Each of the 16 crystals of space group Fm-3m in this table comes with its maximum zone-centre phonon frequency without LO shift and shear modulus, as calculated with PET-OMat-S in UPET 0.3.1.

```
crystal    max. phonon at Γ, no LO shift (cm⁻¹)  shear modulus (GPa)
Na3In                                       141                  4.5
Cd6Mo                                       175                 39.5
Mo3Te                                       182                 25.2
TaNb3                                       204                 10.8
Cu7Ge                                       235                 41.1
Cu7Rh                                       265                 52.9
Y2Sc6CN                                     291                 24.7
Cr3Si                                       365                 90.1
Li7Mo                                       392                  8.8
Sr2MnBiO6                                   536                 60.6
BaSrRu2O6                                   618                 67.2
ZrNiF6                                      656                 35.7
SrCaRu2O6                                   705                 54.6
La2AlFeO6                                   743                110.1
La2TiFeO6                                   749                 74.6
La2MnCoO6                                   787                 60.2
```

La2MnCoO6 has the highest maximum zone-centre phonon frequency without LO shift in the table, at 787 cm⁻¹, and Na3In the lowest, at 141 cm⁻¹. Crystals with a higher maximum zone-centre phonon frequency without LO shift tend to have a higher shear modulus as well, though not in every case.

Not every crystal fits. Li7Mo has a maximum zone-centre phonon frequency without LO shift of 392 cm⁻¹ and Cd6Mo one of 175 cm⁻¹, so the maximum zone-centre phonon frequency without LO shift of Li7Mo is higher. Yet the shear modulus of Li7Mo is lower: 8.8 GPa against 39.5 GPa. The 6 crystals that contain oxygen have a mean maximum zone-centre phonon frequency without LO shift of 690 cm⁻¹, compared with 291 cm⁻¹ for the rest.